**Results for crystals that contain aluminium: longitudinal speed of sound, transverse speed of sound and mean nearest-neighbour distance**

Calculations with PBEsol, carried out in VASP 6.6.1, provide the longitudinal speed of sound, transverse speed of sound and mean nearest-neighbour distance of the 7 crystals that contain aluminium listed below.

| crystal | longitudinal speed of sound (km/s) | transverse speed of sound (km/s) | mean nearest-neighbour distance (Å) |
|---|---|---|---|
| TiAlN2 (I-42d) | 8.95 | 4.51 | 1.92 |
| ZrAl2B6 (R-3m) | 9.35 | 5.44 | 1.98 |
| CsKNaAlH6 (F-43m) | 4.55 | 2.78 | 2.07 |
| Al2Se2S (Imm2) | 4.11 | 2.43 | 2.29 |
| Al2CoNi (P4/mmm) | 6.65 | 3.37 | 2.46 |
| Al2In2As3P (Amm2) | 4.96 | 2.72 | 2.47 |
| Al3Ag (I4/mmm) | 5.14 | 2.33 | 2.85 |

The largest mean nearest-neighbour distance in the table belongs to Al3Ag (2.85 Å). The smallest belongs to TiAlN2 (1.92 Å). The transverse speed of sound tends to decrease as the mean nearest-neighbour distance increases. Crystals whose mean nearest-neighbour distance is larger mostly show a lower transverse speed of sound. The tendency is not followed by ZrAl2B6 and TiAlN2. Here ZrAl2B6 has the larger mean nearest-neighbour distance, 1.98 Å compared with 1.92 Å, while its transverse speed of sound of 5.44 km/s is higher than the value of 4.51 km/s for TiAlN2.